## A table of mean nearest-neighbour distance and density for crystals that contain tin

For 9 crystals that contain tin, the mean nearest-neighbour distance and density were computed with SevenNet-l3i5 in SevenNet, and the results appear in the table. Unlike the other columns, the mean atomic mass required no calculation beyond the formula.

\begin{tabular}{lrrr}
\hline
crystal & mean nearest-neighbour distance (Å) & mean atomic mass (u) & density (g/cm³) \\
\hline
AlNi2Cu3AgSn (Pmm2) & 2.63 & 70.2 & 8.47 \\
ZnSn2O3 (P-3m1) & 2.37 & 58.5 & 6.93 \\
SiSn3 (P-4m2) & 2.69 & 96.1 & 5.06 \\
TiSnO2 (R-3m) & 2.25 & 49.6 & 4.85 \\
Ge3Sn (Fm-3m) & 3.04 & 84.1 & 6.49 \\
Cu5AuSn2 (Amm2) & 2.65 & 94.0 & 10.05 \\
SiGe4SnPb2 (Amm2) & 2.57 & 106.5 & 6.09 \\
ZnSnN2 (Pmn2\_1) & 2.05 & 53.0 & 6.23 \\
HfSi2SnO8 (P-4) & 1.69 & 40.1 & 3.24 \\
\hline
\end{tabular}

The mean nearest-neighbour distance and the mean atomic mass tended to go up together in this table. A counterexample came from Ge3Sn and SiGe4SnPb2: with 3.04 Å the mean nearest-neighbour distance of Ge3Sn was larger than the 2.57 Å of SiGe4SnPb2, but its mean atomic mass of 84.1 u was lower than 106.5 u. At one end of the range was Ge3Sn, with a mean nearest-neighbour distance of 3.04 Å. At the other was HfSi2SnO8, with 1.69 Å.